# Crystals that contain calcium: bulk modulus and band gap

The table below lists the bulk modulus and band gap of 6 crystals that contain calcium. I calculated all values with PBE in Quantum ESPRESSO.

```
crystal,bulk modulus (GPa),band gap (eV)
Ca3GeAs (Pm-3m),32.5,0.0
Ca2N (R-3m),34.6,0.0
Ca3GeO (Pm-3m),56.6,0.0
CaMgS2 (P4/mmm),63.3,2.1
Ca2ZrHfS6 (R3),67.3,1.6
CaMg3O4 (Pm-3m),132.9,3.4
```

I see a general tendency for the band gap to be larger when the bulk modulus is higher. It is a tendency, not a law. The rule does not hold for Ca2ZrHfS6 compared with CaMgS2. Its bulk modulus is higher (67.3 GPa versus 63.3 GPa), but its band gap is smaller (1.6 eV versus 2.1 eV).